Table of distance to the site's neighbours and substitution energy for nitrogen-doped crystals

Calculations with SevenNet-0 in SevenNet were carried out for 13 nitrogen-doped crystals, and the resulting distance to the site's neighbours and substitution energy are collected below.

```
crystal	crystal structure	defect	mean distance to neighbours (Å)	substitution energy (eV)
SnO2	rutile	N-doped, +2% biaxial strain in the (001) plane, cell of 24 atoms	2.129	4.44
Mg4Zn3O7	C2/m	N-doped, cell of 42 atoms	2.113	4.16
Zr2TiGeO8	Pmmm	N-doped, cell of 36 atoms	2.077	4.54
MgZnCdO3	P3m1	N-doped, cell of 24 atoms	2.245	3.97
SiC	I-4m2	N-doped, +1% biaxial strain in the (001) plane, cell of 32 atoms	1.911	-1.51
HfO2	P2_1/c	N-doped, cell of 24 atoms	2.194	5.22
Ba2ZrTiO6	P4mm	N-doped, cell of 40 atoms	2.130	5.11
SrRuTeO6	P312	N-doped, cell of 27 atoms	1.975	3.13
TiC	rock salt	N-doped, cell of 54 atoms	2.181	-2.02
GeO2	P4_2/mnm	N-doped, cell of 24 atoms	1.945	4.75
HfTaAlC	P-3m1	N-doped, cell of 32 atoms	2.203	-0.71
IrO2	P4_2/mnm	N-doped, cell of 24 atoms	1.945	2.99
VSi3C4	P3m1	N-doped, cell of 32 atoms	1.905	-1.54
```

At the ends of the range of the substitution energy stand N-doped HfO2 (5.22 eV) and N-doped TiC (-2.02 eV). For the crystals listed, the substitution energy shows no clear dependence on the distance to the site's neighbours. Although the distance to the site's neighbours is almost equal for N-doped HfO2 and N-doped HfTaAlC (2.194 Å against 2.203 Å), the substitution energy differs clearly, at 5.22 eV and -0.71 eV.

The defects considered are neutral, and the energies refer to atoms exchanged with the pure elements.